Computed band gap, density and mean nearest-neighbour distance of crystals of space group Imma

The table below gives the band gap, density and mean nearest-neighbour distance of 7 crystals of space group Imma, all calculated with r2SCAN+D3(BJ)-ATM in the unnamed code.

```
crystal   band gap (eV)  density (g/cm³)  mean nearest-neighbour distance (Å)
LiPTeO6            2.64            4.220                               1.7899
Si2GeN4            2.51            5.016                               1.8190
LiTaTeO6           3.09            5.139                               1.9867
MgZnSnO4           1.60            5.712                               2.0003
LiBiTeO6           0.84            5.297                               2.0043
MgSnO2             2.06            4.427                               2.0405
Cd2AgCCl           1.45            6.895                               2.4308
```

The mean nearest-neighbour distance ranges from 1.7899 Å for LiPTeO6 to 2.4308 Å for Cd2AgCCl. In most cases, the crystal with the larger mean nearest-neighbour distance has the smaller band gap. Not every pair follows the tendency. LiTaTeO6 has a larger mean nearest-neighbour distance than LiPTeO6 (1.9867 Å against 1.7899 Å), yet its band gap of 3.09 eV is larger than the 2.64 eV of LiPTeO6. Close in mean nearest-neighbour distance (1.9867 Å for LiTaTeO6, 2.0003 Å for MgZnSnO4), the two differ clearly in band gap: 3.09 eV and 1.60 eV.